## C-axis product of resistivity and mean free path and density of states near the Fermi level of crystals of space group I4/mmm

Calculated values of c-axis product of resistivity and mean free path and density of states near the Fermi level for 12 crystals of space group I4/mmm follow. Method: PBEsol, program: VASP. The column of mean atomic mass was taken from the formulas, not computed.

```
crystal   mean atomic mass (u)  c-axis product of resistivity and mean free path (×10⁻¹⁶ Ω m²)  DOS within 0.2 eV of the Fermi level (states/eV per atom)
LaNi2B2C                 48.32                                                           18.84                                                      0.367
Al4CuW                   59.22                                                           18.29                                                      0.149
Ti2InCu                  68.52                                                           11.69                                                      1.242
SrPd2Ge2                 89.14                                                           11.57                                                      0.557
YIr2Si2                 105.90                                                           11.24                                                      0.342
LaRu2Ge2                 97.26                                                            9.48                                                      0.464
CaCu2Ge2                 62.49                                                            9.34                                                      0.303
YC2                      37.64                                                            8.16                                                      0.257
HfCo2Si2                 70.51                                                            8.16                                                      0.505
CuPt2                   151.24                                                            7.87                                                      1.206
AlCu3                    54.41                                                            7.52                                                      0.316
TiRu3                    87.77                                                            6.32                                                      1.211
```

Knowing the mean atomic mass of an entry says little about its c-axis product of resistivity and mean free path in this table. The c-axis product of resistivity and mean free path is largest for LaNi2B2C at 18.84 ×10⁻¹⁶ Ω m² and smallest for TiRu3 at 6.32 ×10⁻¹⁶ Ω m². With mean atomic masses of 89.14 u and 87.77 u, SrPd2Ge2 and TiRu3 are almost equal in mean atomic mass, while their c-axis products of resistivity and mean free path of 11.57 ×10⁻¹⁶ Ω m² and 6.32 ×10⁻¹⁶ Ω m² differ clearly.